### Calculated density, formation energy and mean nearest-neighbour distance for crystals of two elements

We start from 8 crystals of two elements. For each of them the table gives the density, formation energy and mean nearest-neighbour distance, calculated at the HSE06 level with VASP 6.6.1.

```
crystal    structure  density (g/cm³)  formation energy (eV/atom)  mean nearest-neighbour distance (Å)
Au3Rh     Cu3Au type           17.447                        0.19                               2.8581
HfPd3     Cu3Au type           13.169                       -1.04                               2.8101
AuSn       NiAs type           11.383                       -0.14                               2.8364
TaP           I4_1md           11.337                       -1.10                               2.5135
PdTe       NiAs type            9.118                       -0.48                               2.7908
In2O3           R-3c            7.239                       -1.65                               2.1281
CdTe          P6_422            6.353                       -0.47                               2.8689
SrO      zinc blende            3.939                       -2.63                               2.4207
```

The mean nearest-neighbour distance ranges from 2.1281 Å for In2O3 to 2.8689 Å for CdTe. In most cases, the crystal with the larger mean nearest-neighbour distance also has the higher formation energy. Compare HfPd3 with PdTe. Although HfPd3 has the larger mean nearest-neighbour distance of the two (2.8101 Å against 2.7908 Å), its formation energy of -1.04 eV/atom is lower than the -0.48 eV/atom of PdTe.